The table below lists the density and volume per atom of 15 crystals of space group P1 that contain fluorine, as they were calculated with PBE in VASP. The mean atomic mass was not a result of the calculations. It followed directly from the formula.

```
crystal   mean atomic mass (u)  density (g/cm³)  volume per atom (Å³)
Tm3BF                    107.3             7.26                  24.6
KF                        29.0             2.40                  20.1
SnF                       68.9             5.36                  21.4
HgPtSeF3                  88.6             7.09                  20.8
Be3TeF4                   28.8             2.72                  17.6
K3HF4                     24.3             2.28                  17.7
CdF2                      50.1             5.20                  16.0
ZrF2                      43.1             4.53                  15.8
Tm2GeF2                   89.7             8.12                  18.4
BaAg2F6                   51.9             4.68                  18.4
Mo2F3                     49.8             5.51                  15.0
SiF                       23.5             1.86                  21.0
Sc2BF2                    27.7             2.61                  17.7
Na3SF                     24.0             2.22                  17.9
Hf6F                     155.7            12.86                  20.1
```

Of all the crystals listed, Hf6F had the highest density and SiF the lowest. As a tendency, the mean atomic mass increased along with the density across the table.

One exception was Mo2F3: its density was higher than that of BaAg2F6 (5.51 g/cm³ against 4.68 g/cm³), yet its mean atomic mass, 49.8 u, was lower than the 51.9 u of BaAg2F6. BaAg2F6 was the less dense of the two even though its atoms were heavier. The reason was the room they took up: the volume per atom was 18.4 Å³, against 15.0 Å³ for Mo2F3, and density is the mean atomic mass divided by the volume per atom.